### Calculated minimum direct gaps for crystals that contain magnesium

The table lists the minimum direct gaps of 8 crystals that contain magnesium, calculated with HSE06 in the unnamed code. The geometries had been relaxed with a different method, LDA, prior to these calculations. The mean atomic mass was not a result of the calculations. It followed directly from the formula.

```
crystal             mean atomic mass (u)  minimum direct gap (eV)
MgMoN2 (P6_3/mmc)                  37.07                      2.7
MgZn3Pb2Se6 (P31m)                 92.39                      1.5
MgTiO3 (R-3)                       24.03                      5.5
MgZn3Hg2Se6 (P31m)                 91.29                      1.7
MgSnN2 (R3m)                       42.76                      0.9
MgZn3Cd2Se6 (P31m)                 76.59                      2.3
MgIn2SiO6 (I4/m)                   37.80                      2.3
Mg2CdHg2Te3S2 (Cm)                100.91                      1.3
```

As a tendency, the mean atomic mass was lower for crystals with a larger minimum direct gap. MgZn3Pb2Se6 was an exception when compared with MgSnN2. Its minimum direct gap was larger, 1.5 eV against 0.9 eV, and yet its mean atomic mass was higher, 92.39 u against 42.76 u.